### Poisson's ratio and transverse speed of sound of crystals of space group Cmc2_1: calculated values

Listed below are 11 crystals of space group Cmc2_1 with their Poisson's ratio and transverse speed of sound. These are calculated values, obtained with SevenNet-l3i5 in SevenNet. The mean atomic mass follows from the formula alone and was not calculated.

```
crystal,Poisson's ratio,mean atomic mass (u),transverse speed of sound (km/s)
Si2As2O,0.1915,44.4,2.527
B3AsP2,0.2622,28.2,4.702
BaSrCuP2,0.2787,70.1,2.197
BaSrCdP2,0.2816,79.9,2.134
BaSrHgP2,0.2859,97.5,1.862
B2SbN3,0.2967,30.9,2.524
Si5Sn,0.3097,43.2,3.013
BaSrZnP2,0.3114,70.5,2.131
Li4TiS3O,0.3170,20.9,2.783
Hf3CoNiSi3,0.3309,92.2,2.611
InB2N3,0.3502,29.7,3.647
```

In this table, the transverse speed of sound and the Poisson's ratio do not appear to be related in any clear way. The Poisson's ratio shows no steady trend down the group in the series BaSrZnP2 0.3114, BaSrCdP2 0.2816, BaSrHgP2 0.2859. Although the transverse speed of sound of Si2As2O and that of B2SbN3 are almost equal, at 2.527 km/s and 2.524 km/s, their Poisson's ratio differs clearly: 0.1915 against 0.2967. The Poisson's ratio is highest for InB2N3 and lowest for Si2As2O, at 0.3502 and 0.1915.